We ran N12 calculations in VASP 6.6.1 on 14 crystals that contain phosphorus and collected their formation energy and band gap in the table below.

| crystal | structure | formation energy (eV/atom) | band gap (eV) |
|---|---|---|---|
| In6Sb3PN2 | Cm | 0.311 | 0.0 |
| Zn2Pb2As3P | C2 | 0.046 | 0.0 |
| In6Bi2Sb3P | Cm | 0.023 | 0.0 |
| In6Sb3As2P | Cm | -0.073 | 0.0 |
| ZnSnSbP | Cc | -0.083 | 0.3 |
| In3AuP2Te2 | P-4m2 | -0.147 | 0.0 |
| Zn2Sn2As3P | C2 | -0.164 | 0.2 |
| Zn2Si2As3P | C2 | -0.197 | 1.3 |
| ZnSnP2 | I-42d | -0.197 | 1.2 |
| Ga2In2AsP3 | Pmm2 | -0.268 | 0.8 |
| NaIn3P2Te2 | P-4m2 | -0.303 | 0.4 |
| KIn3P2Te2 | P-4m2 | -0.315 | 0.3 |
| LiIn3P2Te2 | P-4m2 | -0.333 | 0.8 |
| Al3As2P | Imm2 | -0.387 | 1.5 |

The formation energy ranges from -0.387 eV/atom for Al3As2P up to 0.311 eV/atom for In6Sb3PN2. On the whole, the band gap goes down as the formation energy goes up. Expect some exceptions. An exception to watch for is Zn2Si2As3P. Its formation energy of -0.197 eV/atom is above the -0.315 eV/atom of KIn3P2Te2, and still its band gap (1.3 eV) is larger than that of KIn3P2Te2 (0.3 eV). We see the same kind of break with ZnSnP2 and NaIn3P2Te2 too. For formation energy, ZnSnP2 has -0.197 eV/atom and NaIn3P2Te2 has -0.303 eV/atom, so the formation energy of ZnSnP2 is higher. For band gap, however, ZnSnP2 has 1.2 eV and NaIn3P2Te2 has 0.4 eV, which means the band gap of ZnSnP2 is larger. Look at LiIn3P2Te2 -0.333 eV/atom, NaIn3P2Te2 -0.303 eV/atom, KIn3P2Te2 -0.315 eV/atom. One element moves down its group each time, yet the formation energy changes direction along the way.